For 15 point defects in crystals that contain tantalum, the outward shift of the neighbours and maximum shift of a host atom were calculated in LAMMPS 22 Jul 2025 at the EAM level and are listed below.

| crystal | crystal structure | defect | mean outward shift of neighbours (Å) | max. shift of a host atom (Å) |
|---|---|---|---|---|
| TaCo2 | R-3m | Ta-on-Co antisite (site 1 of 2), +1% biaxial strain in the (111) plane, cell of 24 atoms | 0.06 | 0.075 |
| TaFe2 | cubic Laves | Ta-on-Fe antisite, cell of 24 atoms | 0.05 | 0.061 |
| TaNi5 | F-43m | Ni vacancy (16-fold site), cell of 23 atoms | 0.01 | 0.035 |
| TiTaAl6 | P4/mmm | Al-on-Ta antisite, cell of 32 atoms | 0.00 | 0.029 |
| TaWMo | I4mm | Mo-on-Ta antisite, cell of 27 atoms | 0.00 | 0.024 |
| TaMo3 | R-3m | Ta-on-Mo antisite, cell of 32 atoms | 0.00 | 0.025 |
| TaW6Mo | R-3m | Mo-on-W antisite (next to 3 Mo, 1 Ta and 4 W), cell of 32 atoms | 0.00 | 0.006 |
| TaW | CsCl type | Ta-on-W antisite, cell of 32 atoms | -0.01 | 0.031 |
| Ta3WMo3 | R3m | Ta vacancy (site 3 of 3), cell of 27 atoms | -0.01 | 0.098 |
| Ta8W | I4/mmm | Ta vacancy (8-fold site), cell of 26 atoms | -0.04 | 0.081 |
| TaW5Mo2 | Pm | W vacancy (next to 1 Mo, 1 Ta and 6 W), cell of 31 atoms | -0.06 | 0.085 |
| Ta3WMo2 | Amm2 | Ta vacancy (next to 2 Mo, 4 Ta and 2 W), cell of 35 atoms | -0.06 | 0.078 |
| Ta7W | Im-3m | W vacancy, cell of 31 atoms | -0.07 | 0.084 |
| TaCoW2 | F-43m | Ta vacancy, cell of 31 atoms | -0.07 | 0.120 |
| TaAl3 | I4/mmm | Ta vacancy, cell of 35 atoms | -0.13 | 0.723 |

As a general tendency, a larger outward shift of the neighbours goes with a smaller maximum shift of a host atom in this table. One exception: the Ta-on-Co antisite in TaCo2 has the larger outward shift of the neighbours (0.06 Å against 0.00 Å for the Mo-on-Ta antisite in TaWMo), yet its maximum shift of a host atom (0.075 Å) is larger than that of the Mo-on-Ta antisite in TaWMo (0.024 Å). At the top of the maximum shift of a host atom range sits the Ta vacancy in TaAl3 with 0.723 Å. At the bottom is the Mo-on-W antisite in TaW6Mo with 0.006 Å.